## Crystals of space group R3m that contain tellurium: density of states near the Fermi level and volume per atom from calculation

Using VASP at the rev-vdW-DF2 level, the density of states near the Fermi level and volume per atom were worked out for 14 crystals of space group R3m that contain tellurium, as the table shows. The average atomic mass came from the formula alone, not from the calculations.

| crystal | mean atomic mass (u) | DOS within 0.2 eV of the Fermi level (states/eV per atom) | volume per atom (Å³) |
|---|---|---|---|
| GeSnPbTe4 | 130 | 0.563 | 31.173 |
| GaSnBiTe4 | 130 | 0.363 | 31.109 |
| In2GeSnTe5 | 118 | 0.308 | 30.749 |
| InGe2SbTe5 | 113 | 0.269 | 30.177 |
| ScInGeTe4 | 106 | 0.349 | 29.685 |
| GaGeSbTe4 | 111 | 0.414 | 28.894 |
| ScGaGe2Te5 | 100 | 0.410 | 28.226 |
| ScGaGeTe4 | 100 | 0.424 | 28.209 |
| ZnSnTeSe | 98 | 0.089 | 27.723 |
| MnGe2Te4 | 102 | 0.440 | 26.760 |
| ReMoTe4 | 132 | 0.721 | 25.722 |
| NiPtTeS | 103 | 0.684 | 19.639 |
| BeGeTeC | 55 | 0.530 | 16.751 |
| ZrBeTeC | 60 | 0.709 | 16.669 |

- Among these crystals, GeSnPbTe4 had the largest volume per atom, at 31.173 Å³, and ZrBeTeC the smallest, at 16.669 Å³.
- Broadly, the crystals with the higher mean atomic masses were also those with the larger volumes per atom.
- Not every pair followed this tendency. ReMoTe4 had the higher mean atomic mass (132 u against 106 u for ScInGeTe4), yet its volume per atom was smaller: 25.722 Å³ against 29.685 Å³.
- Although the mean atomic mass of MnGe2Te4 (102 u) was close to that of NiPtTeS (103 u), their volumes per atom differed markedly, at 26.760 Å³ and 19.639 Å³.
- For the 4 crystals that contain tin, the average volume per atom was 30.188 Å³. The remaining crystals averaged 25.073 Å³.